Elastic constant C11, mean nearest-neighbour distance, density and transverse speed of sound in crystals of space group P3m1, calculated values

This table covers 8 crystals of space group P3m1. It shows the elastic constant C11, mean nearest-neighbour distance, density and transverse speed of sound of each. The values were computed with PET-OMat-S, using UPET.

```
crystal	C11 (GPa)	mean nearest-neighbour distance (Å)	density (g/cm³)	transverse speed of sound (km/s)
Ga4In2Sb3As3	84	2.61	5.3	2.254
In3NiAg	95	2.74	8.2	1.772
AlIn5As3N3	108	2.32	5.6	2.214
CdGePN	129	2.07	5.1	2.666
Ta2NbVSi2	218	2.53	9.2	1.988
Co10NiIr	326	2.46	10.3	3.107
ScAl5N6	329	1.92	3.2	5.347
TiMoN	412	2.09	7.1	3.808
```

The elastic constant C11 ranges from 84 GPa to 412 GPa. The low end is Ga4In2Sb3As3. The high end is TiMoN. The transverse speed of sound mostly grows with the elastic constant C11. A few crystals may break this pattern. Ta2NbVSi2 and Ga4In2Sb3As3 go against this tendency. Ta2NbVSi2 has the higher elastic constant C11, 218 GPa against 84 GPa. Yet its transverse speed of sound is lower, 1.988 km/s against 2.254 km/s. Split the table by whether the crystals contain indium. The 3 that do have a mean elastic constant C11 of 96 GPa. The rest have 283 GPa. Co10NiIr and ScAl5N6 have nearly the same elastic constant C11, 326 GPa and 329 GPa. Their transverse speed of sound differs clearly, 3.107 km/s against 5.347 km/s.

Not all of these crystals are known to be makeable. Calculations like these cannot decide that. Some exist only on paper.